# Films with (11-20) faces and their mean nearest-neighbour distance and band gap

What we had here were 7 films with (11-20) faces, and for each of them we calculated the mean nearest-neighbour distance and band gap with PBE, using VASP.

\begin{tabular}{lrrrr}
\hline
crystal & crystal structure & film & mean nearest-neighbour distance (Å) & band gap (eV) \\
\hline
Al5Ga3In2N10(11-20) & – & 8 Å, In at the surface & 1.895 & 1.2 \\
Hg2TeSe(11-20) & R3m & 9.1 Å & 2.689 & 0.6 \\
Hg(11-20) & P6/mmm & 8.4 Å & 3.312 & 0.0 \\
NiPt(11-20) & WC type & 6.8 Å & 2.505 & 0.0 \\
As(11-20) & – & 10 Å, As at the surface & 2.432 & 0.0 \\
Al2GaAsP2(11-20) & P3m1 & 7.9 Å & 2.369 & 1.3 \\
Al5Ga5As6P4(11-20) & – & 10 Å, P at the surface & 2.420 & 0.9 \\
\hline
\end{tabular}

There was a rough trend the other way round: a larger band gap tended to come with a smaller mean nearest-neighbour distance. One exception was Hg2TeSe(11-20) against As(11-20). Hg2TeSe(11-20) had the larger band gap (0.6 eV against 0.0 eV), yet its mean nearest-neighbour distance was larger, 2.689 Å against 2.432 Å. Among the 3 crystals that contain gallium, the average band gap was 1.1 eV, against 0.1 eV among all the others.